Results for gallium-doped crystals: distance to the site's neighbours and change in volume per atom

This memo covers 11 gallium-doped crystals. For each one the table gives distance to the site's neighbours and change in volume per atom, as calculated with MACE-MPA-0 in MACE 0.3.16.

```
crystal,crystal structure,defect,mean distance to neighbours (Å),change in volume (%)
CuPN2,I-42d,"Ga-doped, cell of 32 atoms",1.89,1.5
Mn2SiS4,Pnma,"Ga-doped, cell of 28 atoms",2.29,0.1
Cu2HgSiS4,Pmn2_1,"Ga-doped, cell of 32 atoms",2.40,-1.8
Si4SnC5,P3m1,"Ga-doped, cell of 30 atoms",2.06,1.1
ZnSiN2,P3m1,"Ga-doped, cell of 36 atoms",1.95,0.1
Si3Ge3N8,Cc,"Ga-doped, cell of 28 atoms",1.90,0.4
MgZn2O3,Cmc2_1,"Ga-doped, cell of 24 atoms",1.90,0.7
SiGe6,Cm,"Ga-doped, cell of 28 atoms",2.44,0.0
GeO2,P4_2/mnm,"Ga-doped, cell of 24 atoms",1.97,0.4
ZnS,R3m,"Ga-doped, cell of 40 atoms",2.33,-0.3
SiGeO4,Pnc2,"Ga-doped, cell of 24 atoms",1.97,1.0
```

Ga-doped SiGe6 comes out on top for distance to the site's neighbours with 2.44 Å, while Ga-doped CuPN2 sits at the bottom with 1.89 Å. In most cases a larger distance to the site's neighbours goes along with a smaller change in volume per atom. Ga-doped Si4SnC5 and Ga-doped Si3Ge3N8 are a case where it does not hold. Ga-doped Si4SnC5 has 2.06 Å for distance to the site's neighbours and Ga-doped Si3Ge3N8 has 1.90 Å, yet the change in volume per atom of Ga-doped Si4SnC5 is larger, at 1.1 % against 0.4 %.